# Computed lattice parameter b, volume per atom and lattice parameter c across crystals of space group P2_1/m that contain tellurium

This section collects lattice parameter b, volume per atom and lattice parameter c for 6 crystals of space group P2_1/m that contain tellurium. The values are results of MACE-MPA-0+D3(BJ) calculations carried out with MACE.

| crystal | b (Å) | volume per atom (Å³) | c (Å) |
|---|---|---|---|
| BiSbTe2Se | 4.27 | 31.14 | 10.1851 |
| BiSbTe3 | 4.32 | 32.82 | 10.4417 |
| Sb4Te3S3 | 4.04 | 28.78 | 12.4260 |
| Hf2TeSe3 | 3.75 | 25.55 | 12.5135 |
| RbHfAgTe3 | 4.16 | 30.59 | 10.6904 |
| Sb2TeSeS | 4.07 | 27.70 | 9.9984 |

The largest lattice parameter b in the table belongs to BiSbTe3, at 4.32 Å, and the smallest to Hf2TeSe3, at 3.75 Å. The volume per atom and the lattice parameter b tend to rise together: a larger volume per atom usually comes with a larger lattice parameter b. Not every pair follows the rule. For Sb4Te3S3 the volume per atom is 28.78 Å³ and for Sb2TeSeS it is 27.70 Å³, yet the lattice parameter b of Sb4Te3S3 (4.04 Å) is smaller than that of Sb2TeSeS (4.07 Å).